Change in volume per atom and distance to the site's neighbours in a set of point defects in crystals that contain arsenic

All values in the table are calculated results: the change in volume per atom and distance to the site's neighbours of 13 point defects in crystals that contain arsenic, obtained with PBEsol in GPAW 26.7.0.

\begin{tabular}{lrrrr}
\hline
crystal & crystal structure & defect & change in volume (\%) & mean distance to neighbours (Å) \\
\hline
AlGa2Sb2As & Imm2 & Sn-doped, cell of 30 atoms & 2.112 & 2.7719 \\
Ga8SbAs7 & R3m & Pb-doped, cell of 48 atoms & 1.762 & 2.7208 \\
In3SbAsP & P3m1 & 25\% S & 0.286 & 2.6212 \\
AlGaSbAs & Pmm2 & 25\% Se & -1.218 & 2.5898 \\
AlGa4As5 & R3m & Hg-doped, cell of 30 atoms & 1.176 & 2.5798 \\
NbAs & I4\_1md & 5.56\% Mo & -0.434 & 2.5798 \\
CdAs2 & I4\_122 & Zn-doped, cell of 24 atoms & -2.015 & 2.5439 \\
AlB2AsP2 & Imm2 & Sn-doped, cell of 30 atoms & 1.286 & 2.4846 \\
CdSnAs2 & I-42d & Ge-doped, cell of 32 atoms & -1.337 & 2.4700 \\
Al4Ga4SbAs7 & Pm & Zn-doped, cell of 32 atoms & -0.422 & 2.4374 \\
InBAsP & P3m1 & Sn-doped, cell of 36 atoms & 0.606 & 2.3519 \\
BAs & zinc blende & Se-doped, cell of 32 atoms & 0.132 & 2.1070 \\
CdAs2O6 & P-31m & Mo-doped, cell of 27 atoms & 2.008 & 1.9461 \\
\hline
\end{tabular}

The distance to the site's neighbours and the change in volume per atom do not seem to be connected in any clear way here. The change in volume per atom ranges from -2.015 % for Zn-doped CdAs2 up to 2.112 % for Sn-doped AlGa2Sb2As. Although AlGaSbAs with 25% Se and Hg-doped AlGa4As5 are very close in distance to the site's neighbours, at 2.5898 Å and 2.5798 Å, their changes in volume per atom of -1.218 % and 1.176 % are far apart.